**Results for point defects in crystals that contain thallium: density of states near the Fermi level and defect formation energy**

This table covers 13 point defects in crystals that contain thallium. The density of states near the Fermi level and defect formation energy shown for each were computed with r2SCAN, and the runs were done in VASP.

```
crystal   crystal structure                                             defect  DOS within 0.4 eV of the Fermi level (states/eV per atom)  defect formation energy (eV)
Tl5Te3               I4/mcm  Tl-on-Te antisite (8-fold site), cell of 32 atoms                                                        0.2                         −0.36
CaTl              CsCl type                   H interstitial, cell of 33 atoms                                                        0.4                          0.30
TlNi2S2              I4/mmm                       Tl vacancy, cell of 24 atoms                                                        0.9                          0.52
Li5Tl2                 R-3m         Li vacancy (site 1 of 3), cell of 27 atoms                                                        0.3                          0.79
LaTlHg2             Heusler                La-on-Hg antisite, cell of 32 atoms                                                        0.5                          0.86
TlCu2Te2             I4/mmm                Tl-on-Cu antisite, cell of 25 atoms                                                        0.4                          1.07
Tl2Pt                I4/mcm                Tl-on-Pt antisite, cell of 24 atoms                                                        0.4                          1.12
TlNi2Se2             I4/mmm                Se-on-Ni antisite, cell of 25 atoms                                                        0.7                          1.41
VTlAgF6               F-43m                       Tl vacancy, cell of 35 atoms                                                        0.4                          1.51
TlPd3                I4/mmm  Tl-on-Pd antisite (site 3 of 3), cell of 32 atoms                                                        0.3                          1.53
Li3TlTe3              Pm-3m                       Tl vacancy, cell of 27 atoms                                                        0.4                          1.56
TlPd5As              P4/mmm                       Tl vacancy, cell of 27 atoms                                                        0.3                          2.44
Tl2Au                I4/mcm                   C interstitial, cell of 25 atoms                                                        0.4                          3.60
```

In this table, the C interstitial in Tl2Au has the highest defect formation energy, at 3.60 eV, and the Tl-on-Te antisite in Tl5Te3 the lowest, at −0.36 eV. The defect formation energy and the density of states near the Fermi level do not show any clear connection across these crystals.